Calculated change in volume per atom and distance to the site's neighbours for bismuth-doped crystals

For 12 bismuth-doped crystals, change in volume per atom and distance to the site's neighbours were calculated with PBE, using the unnamed code. The table gives the results.

| crystal | crystal structure | defect | change in volume (%) | mean distance to neighbours (Å) |
|---|---|---|---|---|
| CdPbTe2 | R-3m | Bi-doped, cell of 28 atoms | 0.0 | 3.20 |
| SrHfO3 | I4/mcm | Bi-doped, cell of 40 atoms | 0.1 | 2.83 |
| Mg4Te3S | P3m1 | Bi-doped, cell of 32 atoms | 0.5 | 2.87 |
| Cd5Hg2Te6Se | Imm2 | Bi-doped, cell of 28 atoms | 0.5 | 2.89 |
| HfTiNi2Sn2 | Pmn2_1 | Bi-doped, cell of 24 atoms | 0.8 | 2.91 |
| Cu2GeSe3 | Imm2 | Bi-doped, cell of 30 atoms | 2.4 | 2.81 |
| MnS | I-4m2 | Bi-doped, cell of 32 atoms | 2.6 | 2.73 |
| W2MoSi4Ge2 | Imm2 | Bi-doped, cell of 27 atoms | 4.0 | 2.79 |
| HfTi5N6 | C2/m | Bi-doped, cell of 36 atoms | 4.1 | 2.33 |
| Hf2TiVN4 | P2/m | Bi-doped, cell of 32 atoms | 5.0 | 2.37 |
| Ti3WO8 | Cmmm | Bi-doped, cell of 24 atoms | 6.5 | 2.29 |
| TiH2 | fluorite | Bi-doped, cell of 24 atoms | 9.5 | 2.48 |

The table shows a tendency: a larger distance to the site's neighbours goes mostly with a smaller change in volume per atom. Bi-doped HfTiNi2Sn2 and Bi-doped SrHfO3 go against this. Bi-doped HfTiNi2Sn2 has the larger distance to the site's neighbours (2.91 Å against 2.83 Å), yet its change in volume per atom is larger: 0.8 % against 0.1 %.

3.20 Å for Bi-doped CdPbTe2 is the largest distance to the site's neighbours listed. The smallest is 2.29 Å, for Bi-doped Ti3WO8. Of the crystals listed, 5 contain titanium. For them the distance to the site's neighbours averages 2.48 Å. The remaining crystals average 2.87 Å.